We report the band gap and electron affinity of 16 films that contain scandium. The values were obtained from PBE calculations in VASP 6.6.1.

```
crystal           crystal structure                    film  band gap (eV)  electron affinity (eV)
YScAlN3(001)                      –  13 Å, Y at the surface           0.18                   1.712
YSc5N6(100)                    C2/m                   6.9 Å           0.22                   3.480
Y2ScInN4(100)                I4/mmm                  11.9 Å           0.34                   3.121
YScN2(110)                   P4/mmm                   4.7 Å           0.41                   2.429
YSc2N3(010)                    Immm                   4.7 Å           0.53                   2.566
Sc2Al2InN5(110)                C2/m                   8.8 Å           0.63                   2.826
YScAlInN4(010)                   Cm                   5.3 Å           0.79                   3.081
Sc3Al2N5(010)                  Immm                   6.6 Å           0.79                   3.145
ScAlGaN3(11-20)                P3m1                   9.2 Å           1.11                   3.270
Sc3AlIn2N6(100)                C2/m                  13.5 Å           1.49                   2.357
KScTeS(11-20)                   R3m                   8.1 Å           1.60                   2.829
ScGaO3(001)                    C2/m                  11.7 Å           2.46                   4.106
ScTlS2(11-20)              P6_3/mmc                   3.8 Å           2.60                   3.195
MgScGaO4(11-20)                 R3m                   8.3 Å           3.04                   2.718
LaScO3(001)                    Pnma                   5.7 Å           3.28                   2.026
La2ScAlO6(11-20)                R-3                  11.2 Å           3.80                   2.068
```

For these crystals, knowing the electron affinity says little about the band gap.